The 12 crystals of three elements in the table below were calculated with MACE-MPA-0 in MACE, and for each we give the Young's modulus and maximum zone-centre phonon frequency without LO shift.

```
crystal    structure  Young's modulus (GPa)  max. phonon at Γ, no LO shift (cm⁻¹)
NiPd3Ge4          Pm                  110.2                                   224
Al5Cu3Ru2       C2/m                  175.7                                   358
RbLaBi        I4/mmm                   28.8                                   102
AgAuPb2      Heusler                   13.3                                    67
Ti2GaCu       I4/mmm                  122.2                                   259
VMnFe4         P-6m2                  186.0                                   292
In2AsP          R-3m                   79.6                                   187
NbWSi4        P4/mmm                  389.7                                   390
NbCo4W         F-43m                  229.6                                   325
ScCo4Si        P-6m2                  173.7                                   404
Co2CuRu        P-6m2                  227.2                                   231
Ru2SiGe       Pmc2_1                  272.4                                   346
```

ScCo4Si has the highest maximum zone-centre phonon frequency without LO shift in the table, at 404 cm⁻¹, and AgAuPb2 has the lowest maximum zone-centre phonon frequency without LO shift, at 67 cm⁻¹. Crystals with a higher Young's modulus mostly show a higher maximum zone-centre phonon frequency without LO shift too, although not every pair need follow this.

NbCo4W and ScCo4Si run against this pattern. NbCo4W has the higher Young's modulus (229.6 GPa vs. 173.7 GPa), and still its maximum zone-centre phonon frequency without LO shift, 325 cm⁻¹, is lower than the 404 cm⁻¹ found for ScCo4Si. Averaged over the 3 crystals that contain silicon, the maximum zone-centre phonon frequency without LO shift is 380 cm⁻¹. For the remaining crystals it is 227 cm⁻¹.